To get a feel for how such data can be read, we start from a table of 10 cadmium-doped crystals that contain tellurium. Their change in volume per atom and gap between filled and empty levels were calculated with r2SCAN in VASP 6.6.1.

| crystal | crystal structure | defect | change in volume (%) | gap between filled and empty levels (eV) |
|---|---|---|---|---|
| GaInTe2 | I4/mcm | Cd-doped, cell of 32 atoms | -1.6 | 0.00 |
| GaTlTe2 | I4/mcm | Cd-doped, cell of 32 atoms | -0.8 | 0.00 |
| MgHg3Te4 | I-42m | Cd-doped, cell of 32 atoms | -0.1 | 0.44 |
| In3Ag3Hg2Te8 | P-4 | Cd-doped, cell of 32 atoms | 0.0 | 0.31 |
| Zn4HgTe5 | I-4 | Cd-doped, cell of 40 atoms | 0.0 | 1.34 |
| GeTe | R3m | Cd-doped, cell of 32 atoms | 0.3 | 0.34 |
| LiGaTe2 | I-42d | Cd-doped, cell of 40 atoms | 0.7 | 0.00 |
| ZnTe | P6_422 | Cd-doped, cell of 24 atoms | 1.7 | 0.92 |
| MgCu2GeTe4 | I-42m | Cd-doped, cell of 32 atoms | 2.9 | 0.00 |
| InCuTe2 | I-42d | Cd-doped, cell of 32 atoms | 3.0 | 0.00 |

If we compare the change in volume per atom with the gap between filled and empty levels, no clear pattern appears in these data. Averaged over the 3 crystals that contain mercury, the gap between filled and empty levels is 0.70 eV. For all the other crystals, the average is 0.18 eV.